# Distance to the site's neighbours, change in volume per atom and substitution energy of phosphorus-doped crystals

For 9 phosphorus-doped crystals the table gives distance to the site's neighbours, change in volume per atom and substitution energy, each value calculated at the PET-OMat-S+D3(BJ) level with UPET.

```
crystal	crystal structure	defect	mean distance to neighbours (Å)	change in volume (%)	substitution energy (eV)
Mg8SiGe3	Pm-3m	P-doped, cell of 24 atoms	2.743	-1.586	-0.5
Sb3TeSe2	P-3m1	P-doped, cell of 48 atoms	2.964	-1.317	0.7
Sb4Te3Se3	Pm	P-doped, cell of 40 atoms	2.942	-1.554	0.8
SiC	P6_3mc	P-doped, +1% biaxial strain in the (0001) plane, cell of 32 atoms	1.851	-0.175	1.0
MoSeS	P6_3mc	P-doped, +1.5% biaxial strain in the (0001) plane, cell of 24 atoms	2.439	-0.661	1.5
HfSn4Se3S7	Cm	P-doped, cell of 30 atoms	2.601	-1.094	1.6
ZrHfSe4	P-3m1	P-doped, cell of 36 atoms	2.543	-0.770	1.9
Cd2HgS3	P3m1	P-doped, cell of 36 atoms	2.467	0.165	2.0
K3SbSe4	R3c	P-doped, cell of 32 atoms	2.445	-0.327	2.4
```

On the whole, the larger the change in volume per atom, the smaller the distance to the site's neighbours, as a rule rather than without fail. An exception is P-doped Sb3TeSe2: its change in volume per atom is larger than that of P-doped Mg8SiGe3 (−1.317 % against −1.586 %), yet its distance to the site's neighbours is larger (2.964 Å against 2.743 Å). Likewise, if you compare P-doped Cd2HgS3 with P-doped MoSeS, you find that the change in volume per atom of P-doped Cd2HgS3 is larger, at 0.165 % versus −0.661 %, but the distance to the site's neighbours of P-doped Cd2HgS3 (2.467 Å) is larger than that of P-doped MoSeS (2.439 Å).

We treat the defects as neutral, and the energies refer to exchanging atoms with the pure elements.